Listed: electron affinity, surface energy and minimum direct gap of 9 films with (11-20) faces, computed with PBEsol in VASP.

| crystal | crystal structure | film | electron affinity (eV) | surface energy (J/m²) | minimum direct gap (eV) |
|---|---|---|---|---|---|
| KNaI2(11-20) | R-3m | 9.4 Å | 2.11 | 0.19 | 3.4 |
| Zn4CdSeS4(11-20) | R3m | 3.9 Å | 3.48 | 0.36 | 2.5 |
| ScAgS2(11-20) | R3m | 3.7 Å | 3.93 | 0.46 | 2.0 |
| BaHfS3(11-20) | P3m1 | 6.7 Å | 3.42 | 0.11 | 2.0 |
| MgZn2Te3(11-20) | P3m1 | 8.7 Å | 3.41 | 0.32 | 2.0 |
| ZnSe(11-20) | wurtzite | 11.9 Å | 3.85 | 0.37 | 1.9 |
| Zn2Cd2TeS3(11-20) | P3m1 | 8.1 Å | 3.90 | 0.18 | 1.5 |
| Ga2AsP(11-20) | P3m1 | 9.8 Å | 3.93 | 0.67 | 1.5 |
| Cd4HgSe4S(11-20) | R3m | 8.6 Å | 4.47 | 0.30 | 1.2 |

Cd4HgSe4S(11-20) has the largest electron affinity in the table, at 4.47 eV. KNaI2(11-20) has the smallest, at 2.11 eV. A tendency is seen: as the electron affinity rises, the minimum direct gap mostly falls. Compare Zn4CdSeS4(11-20) (electron affinity 3.48 eV, minimum direct gap 2.5 eV) with MgZn2Te3(11-20) (electron affinity 3.41 eV, minimum direct gap 2.0 eV). Zn4CdSeS4(11-20) has the larger electron affinity, yet the larger minimum direct gap. A further exception is found for ScAgS2(11-20) and ZnSe(11-20): ScAgS2(11-20) has the larger electron affinity (3.93 eV against 3.85 eV), yet its minimum direct gap is larger than that of ZnSe(11-20) (2.0 eV against 1.9 eV).